The table collects PBE results from the unnamed code for the minimum optical phonon frequency, band gap and maximum zone-centre phonon frequency without LO shift of 9 crystals of space group P6_3/mmc that contain silver.

| crystal | min. optical phonon at Γ (cm⁻¹) | band gap (eV) | max. phonon at Γ, no LO shift (cm⁻¹) |
|---|---|---|---|
| LaAgO2 | 27.47 | 2.88 | 593.95 |
| YAgO2 | 32.43 | 2.50 | 620.94 |
| ScAgO2 | 40.77 | 2.17 | 641.28 |
| AgBiO2 | 13.57 | 0.76 | 566.68 |
| GaAgO2 | 37.23 | 0.59 | 651.84 |
| CoAgO2 | 43.69 | 0.32 | 613.49 |
| MgAg3 | 64.36 | 0.00 | 211.47 |
| MnAgO2 | 40.01 | 0.00 | 527.11 |
| NiAgO2 | 42.28 | 0.00 | 552.03 |

In the series ScAgO2 2.17 eV, YAgO2 2.50 eV, LaAgO2 2.88 eV, where only one element moves down its group, the band gap rises at every step. The minimum optical phonon frequency mostly decreases as the band gap increases: a larger band gap usually comes with a lower minimum optical phonon frequency. The tendency does not hold for YAgO2 and AgBiO2. With a band gap of 2.50 eV, YAgO2 exceeds AgBiO2 (0.76 eV) in this respect, but its minimum optical phonon frequency of 32.43 cm⁻¹ is higher than that of AgBiO2, which is 13.57 cm⁻¹.